Below are 13 crystals that contain titanium with their density of states near the Fermi level and formation energy. The values come from calculations with RPBE, run in SIESTA. The calculations do not give the mean atomic mass. The formula does.

\begin{tabular}{lrrr}
\hline
crystal & DOS within 0.2 eV of the Fermi level (states/eV per atom) & mean atomic mass (u) & formation energy (eV/atom) \\
\hline
TiCdSO2 (P4/mmm) & 0.14 & 44.9 & -1.748 \\
HfTiMoN3 (P3m1) & 0.53 & 60.7 & -1.219 \\
Hf2Ti2C3N (R-3m) & 0.15 & 62.8 & -1.160 \\
Ti2P (P-62m) & 0.91 & 42.2 & -1.051 \\
TiMoN2 (P-3m1) & 0.31 & 43.0 & -1.033 \\
Ti2VMo2N5 (I4mm) & 0.53 & 40.9 & -1.001 \\
TiAlRu2 (Heusler) & 0.92 & 69.2 & -0.742 \\
YTiSi (P4/nmm) & 1.05 & 55.0 & -0.676 \\
Ti3CoPd2Ge3 (Amm2) & 0.79 & 70.4 & -0.585 \\
TiMoSi (P-62m) & 0.97 & 57.3 & -0.568 \\
Ti2SiGe (C2/m) & 0.57 & 49.1 & -0.464 \\
Ti6BiSb (P-6m2) & 1.57 & 77.2 & -0.174 \\
TiCuIrW (P4mm) & 0.80 & 121.9 & -0.081 \\
\hline
\end{tabular}

The formation energy and the density of states near the Fermi level tend to rise together. A higher formation energy mostly goes with a higher density of states near the Fermi level. Ti2SiGe is an exception. Its formation energy is higher than that of TiAlRu2 (-0.464 eV/atom against -0.742 eV/atom). But its density of states near the Fermi level is lower: 0.57 states/eV per atom against 0.92 states/eV per atom.